**Crystals of space group Cm compared by minimum direct gap and mean nearest-neighbour distance**

Here we collect 8 crystals of space group Cm and list their minimum direct gap and mean nearest-neighbour distance. All values were calculated with r2SCAN+rVV10, using VASP 6.6.1.

```
crystal	minimum direct gap (eV)	mean nearest-neighbour distance (Å)
Nb2O5	3.073	1.9154
Mg3GeO4	3.056	1.9916
Y2AlBN4	2.500	1.7733
ZnPbSe2	1.366	2.5062
Au3AsSeS2	1.228	2.3367
In2SeS	1.019	2.5656
Cd4Te3S	0.795	2.6855
Zr2Se3S	0.756	2.6279
```

Of all the crystals listed, Cd4Te3S has the largest mean nearest-neighbour distance (2.6855 Å) and Y2AlBN4 the smallest (1.7733 Å). In most cases, going to a crystal with a larger mean nearest-neighbour distance brings a smaller minimum direct gap. Nb2O5 and Y2AlBN4 run against this: Nb2O5 has the larger mean nearest-neighbour distance (1.9154 Å against 1.7733 Å), yet its minimum direct gap is larger (3.073 eV against 2.500 eV).